# Computed formation energy, density and effective hole mass for crystals of space group R3m that contain oxygen

Listed below are the formation energy, density and effective hole mass of 9 crystals of space group R3m that contain oxygen, as calculated with LDA using CP2K. Calculations of this kind do not show whether all of these crystals can be made, and some of them exist only on paper.

<table>
<tr><th>crystal</th><th>formation energy (eV/atom)</th><th>density (g/cm³)</th><th>hole mass (mₑ)</th></tr>
<tr><td>MgScGaO4</td><td>-2.952</td><td>4.4</td><td>1.40</td></tr>
<tr><td>MgAlGaO4</td><td>-2.618</td><td>4.3</td><td>1.05</td></tr>
<tr><td>ScAlSb2O6</td><td>-2.424</td><td>5.5</td><td>1.53</td></tr>
<tr><td>ZnAlInO4</td><td>-2.305</td><td>5.9</td><td>2.19</td></tr>
<tr><td>AlInO3</td><td>-2.142</td><td>5.5</td><td>2.15</td></tr>
<tr><td>AlInCdO4</td><td>-2.113</td><td>6.3</td><td>2.44</td></tr>
<tr><td>ScFeSb2O6</td><td>-1.947</td><td>5.5</td><td>1.23</td></tr>
<tr><td>InGaZnO4</td><td>-1.889</td><td>6.5</td><td>1.00</td></tr>
<tr><td>InPO3</td><td>-1.774</td><td>5.7</td><td>0.96</td></tr>
</table>

The densities and formation energies in the table are broadly correlated: crystals with a higher density mostly show a higher formation energy. Counter to this tendency, the formation energy of ZnAlInO4 (-2.305 eV/atom) is lower than that of ScFeSb2O6 (-1.947 eV/atom), even though the density of ZnAlInO4 is higher (5.9 g/cm³ vs 5.5 g/cm³). Averaged over the 5 crystals that contain indium, the density is 6.0 g/cm³. For the other crystals, the average is 4.9 g/cm³. The highest density in the table is found for InGaZnO4, at 6.5 g/cm³, and the lowest for MgAlGaO4, at 4.3 g/cm³.